With WC in FLEUR, the Fermi velocity and degree of spin polarisation near the Fermi level were calculated for 7 crystals with the Heusler structure. The results are listed in the table. A separate method, PBEsol, was used earlier to relax the structures. The column of mean atomic mass comes from the formula, not from the calculations.

| crystal | mean Fermi velocity (×10⁵ m/s) | mean atomic mass (u) | degree of spin polarisation (%) |
|---|---|---|---|
| MnGaPt2 | 6.0 | 129 | 18.36 |
| NiRh2Sn | 1.9 | 96 | 69.03 |
| VRh2Sn | 1.7 | 94 | 52.05 |
| LaCeMg2 | 1.2 | 82 | 55.81 |
| VAlCo2 | 2.4 | 49 | 85.62 |
| MnFe2Si | 1.3 | 49 | 98.37 |
| CrFe2Si | 1.1 | 48 | 98.34 |

Of all entries, the degree of spin polarisation near the Fermi level of MnFe2Si is highest (98.37 %). That of MnGaPt2 is lowest (18.36 %). A tendency is seen between mean atomic mass and degree of spin polarisation near the Fermi level. Where the mean atomic mass is higher, the degree of spin polarisation near the Fermi level is mostly lower. One exception is NiRh2Sn compared with VRh2Sn: NiRh2Sn has the higher mean atomic mass of the two (96 u against 94 u), yet its degree of spin polarisation near the Fermi level is higher (69.03 % against 52.05 %).